Calculated band gap, mean nearest-neighbour distance and surface energy of films that contain aluminium

The following table holds calculated values of the band gap, mean nearest-neighbour distance and surface energy for 14 films that contain aluminium. The calculations were done with LDA in VASP 6.6.1.

| crystal | crystal structure | film | band gap (eV) | mean nearest-neighbour distance (Å) | surface energy (J/m²) |
|---|---|---|---|---|---|
| TaAl2Ni(100) | I-4m2 | 5.6 Å | 0.000 | 2.569 | 2.2 |
| ZnAl4Pt(100) | I422 | 6.1 Å | 0.000 | 2.506 | 1.3 |
| TiAl3(100) | I4/mmm | 7.6 Å | 0.000 | 2.675 | 2.1 |
| AlNi(10-11) | P6/mmm | 4.8 Å | 0.000 | 2.333 | 2.6 |
| Al8Co3(100) | C2/m | 4.0 Å | 0.000 | 2.353 | 1.7 |
| Al2CuRu(110) | P4/mmm | 6.4 Å | 0.000 | 2.528 | 1.9 |
| AlIn2SbAs2(010) | Imm2 | 4.3 Å | 0.948 | 2.539 | 0.6 |
| AlGaO3(100) | C2/m | 17.3 Å | 3.292 | 1.830 | 0.9 |
| LuScAlN3(010) | Imm2 | 6.8 Å | 0.475 | 2.132 | 1.3 |
| AlCoW(0001) | P3_112 | 6.4 Å | 0.000 | 2.432 | 2.1 |
| GaAl3As4(010) | Cm | 8.0 Å | 1.549 | 2.410 | 0.8 |
| NbAlO4(010) | Cmmm | 9.7 Å | 1.419 | 1.889 | 0.7 |
| Al2Cu(100) | I4/mcm | 5.9 Å | 0.000 | 2.461 | 1.5 |
| Al3As2P(100) | I-4m2 | 5.9 Å | 0.269 | 2.386 | 1.0 |

Where the band gap is larger, the surface energy is mostly lower. Against this tendency, AlGaO3(100) has a larger band gap than AlIn2SbAs2(010) (3.292 eV against 0.948 eV) and still a higher surface energy (0.9 J/m² against 0.6 J/m²). The highest surface energy in the table is found for AlNi(10-11) (2.6 J/m²), and the lowest for AlIn2SbAs2(010) (0.6 J/m²).